The table lists electron affinity, band gap and ionisation energy for 7 single layers that contain chlorine. All values were calculated with PW91 in GPAW 26.7.0. The geometries used here come from an earlier relaxation with PBE.

| crystal | electron affinity (eV) | band gap (eV) | ionisation energy (eV) |
|---|---|---|---|
| CaMgCl4 | 2.77 | 5.5 | 8.26 |
| MgZnCl4 | 3.55 | 4.5 | 8.02 |
| MgCdCl4 | 3.92 | 4.1 | 8.02 |
| Ge2NCl | 4.08 | 0.7 | 4.75 |
| MgMnCl4 | 4.43 | 2.0 | 6.41 |
| CrCl3 | 4.98 | 1.8 | 6.77 |
| MgHgCl4 | 5.04 | 2.7 | 7.72 |

A larger electron affinity mostly goes with a smaller band gap here. The trend is not followed by MgHgCl4 and Ge2NCl. The electron affinity of MgHgCl4 is larger (5.04 eV, against 4.08 eV for Ge2NCl), while the band gap of MgHgCl4, at 2.7 eV, is larger than the 0.7 eV of Ge2NCl. The electron affinity ranges from 2.77 eV for CaMgCl4 to 5.04 eV for MgHgCl4.